This table collects calculated minimum direct gaps for 16 crystals of four elements, obtained with MVS in VASP. The crystal structures were relaxed beforehand with a different method, r2SCAN. The mean atomic mass requires no calculation beyond the formula itself.

| crystal | structure | minimum direct gap (eV) | mean atomic mass (u) |
|---|---|---|---|
| La4TeSO4 | Cmmm | 3.1 | 77.9 |
| Al2InAsP2 | P3m1 | 2.9 | 50.9 |
| Be2InCuS4 | I-42m | 2.6 | 40.6 |
| AlCdNO | Pmc2_1 | 2.2 | 42.3 |
| ScGaAg2S4 | I-42m | 2.0 | 57.3 |
| Si2GeSn3N8 | Cm | 2.0 | 42.6 |
| Zn4Te2SeS | P3m1 | 1.7 | 78.5 |
| ZnInAsSe | R3m | 1.5 | 83.5 |
| GaCu2BS4 | I-42m | 1.4 | 42.0 |
| Al2GaIn2N5 | R3m | 1.4 | 42.3 |
| Cd4Te2SeS | P3m1 | 1.4 | 102.0 |
| Al3AsPN | Imm2 | 1.2 | 33.5 |
| Ga2CuAsS2 | I-4m2 | 0.9 | 57.0 |
| Y2TaN3O | Immm | 0.8 | 59.5 |
| ZnTlAsSe | R3m | 0.7 | 105.9 |
| Ga2CuSbS2 | I-4m2 | 0.2 | 64.8 |

Of all entries, La4TeSO4 has the largest minimum direct gap, 3.1 eV, and Ga2CuSbS2 the smallest, 0.2 eV. The minimum direct gap does not follow the mean atomic mass in any clear way here. In mean atomic mass, La4TeSO4 and Zn4Te2SeS are close, at 77.9 u and 78.5 u, yet in minimum direct gap they are well apart, at 3.1 eV and 1.7 eV.